# Crystals that contain oxygen: band gap, density of states near the Fermi level and volume per atom

The following data cover 7 crystals that contain oxygen. Their band gap, density of states near the Fermi level and volume per atom were calculated with r2SCAN, using VASP.

```
crystal             band gap (eV)  DOS within 0.2 eV of the Fermi level (states/eV per atom)  volume per atom (Å³)
LaNbAlPbO6 (F-43m)           0.00                                                        0.5                  12.1
Ti3NO2 (P-3m1)               0.00                                                        0.5                   9.7
Ca2TaBiO6 (P4/mmm)           0.00                                                        0.1                  15.0
HfCdCu2O4 (I4mm)             0.00                                                        0.3                  12.3
Ba2HgGeO5 (Pmm2)             0.00                                                        0.1                  17.3
Sr2FeWO6 (Fm-3m)             0.00                                                        0.2                  12.5
WMoO5 (Amm2)                 0.00                                                        0.3                  13.2
```

The volume per atom ranges from 9.7 Å³ for Ti3NO2 to 17.3 Å³ for Ba2HgGeO5. On the whole, a higher density of states near the Fermi level goes with a smaller volume per atom. The tendency does not hold for WMoO5 and Sr2FeWO6. Here the crystal with the higher density of states near the Fermi level, WMoO5 (0.3 states/eV per atom against 0.2 states/eV per atom), has the larger volume per atom (13.2 Å³ against 12.5 Å³).